## Crystals that contain beryllium: linear thermal expansion coefficient at 300 K and lattice thermal conductivity at 300 K

The linear thermal expansion coefficient at 300 K and lattice thermal conductivity at 300 K listed here for 8 crystals that contain beryllium are calculated values (PET-OMAD-S, UPET).

| crystal | linear thermal expansion at 300 K (×10⁻⁶/K) | lattice thermal conductivity at 300 K (W/(m K)) |
|---|---|---|
| Be2C (antifluorite) | 7.1 | 106 |
| BeTe (zinc blende) | 7.0 | 89 |
| BeO (P4_2/mnm) | 4.5 | 182 |
| Zn3BeSe4 (P-43m) | 7.8 | 16 |
| ZnBeSe2 (P-4m2) | 7.2 | 24 |
| BeS (zinc blende) | 5.7 | 204 |
| BeCdTeSe (Pmm2) | 7.9 | 9 |
| Be2TeS (P-4m2) | 10.0 | 54 |

In this table, a higher lattice thermal conductivity at 300 K usually comes with a smaller linear thermal expansion coefficient at 300 K. The tendency fails for Be2TeS compared with Zn3BeSe4. Its lattice thermal conductivity at 300 K is higher (54 W/(m K) against 16 W/(m K)), but its linear thermal expansion coefficient at 300 K is larger (10.0 ×10⁻⁶/K against 7.8 ×10⁻⁶/K). Of all entries, Be2TeS reaches the largest linear thermal expansion coefficient at 300 K, 10.0 ×10⁻⁶/K, while BeO has the smallest linear thermal expansion coefficient at 300 K, 4.5 ×10⁻⁶/K.